# Computed change in volume per atom and distance to the site's neighbours for a set of point defects in crystals that contain germanium

For each of 10 point defects in crystals that contain germanium, the change in volume per atom and distance to the site's neighbours were calculated using PBEsol as implemented in Quantum ESPRESSO, and the results are collected in the following table.

```
crystal   crystal structure                      defect  change in volume (%)  mean distance to neighbours (Å)
Ge2TeS                   Pm                       25% P                  −2.0                             2.46
Si9Ge5                 Imm2                     11.1% P                  −1.1                             2.33
Si3Ge5                  R3m  Mn-doped, cell of 32 atoms                   0.2                             2.39
Si5Ge3                 Cmm2                      10% Ga                   0.9                             2.39
SiGe6Sn5               P3m1                    16.7% As                   0.9                             2.51
Si2GeO6                  C2  Ga-doped, cell of 36 atoms                   1.7                             1.82
Si5GeSn2                 Cm                      20% Al                   1.8                             2.53
SiGe7                   R3m                    14.3% As                   2.3                             2.45
MnGeO3                  R-3  Sb-doped, cell of 40 atoms                   2.7                             2.14
MgScGe2                Amm2                      25% Na                   2.9                             2.95
```

The data do not reveal any clear connection between the distance to the site's neighbours and the change in volume per atom. Although the distance to the site's neighbours is nearly identical for Ge2TeS with 25% P (2.46 Å) and SiGe7 with 14.3% As (2.45 Å), their changes in volume per atom differ markedly, at −2.0 % and 2.3 %. The values of change in volume per atom span the interval between −2.0 %, for Ge2TeS with 25% P, and 2.9 %, for MgScGe2 with 25% Na.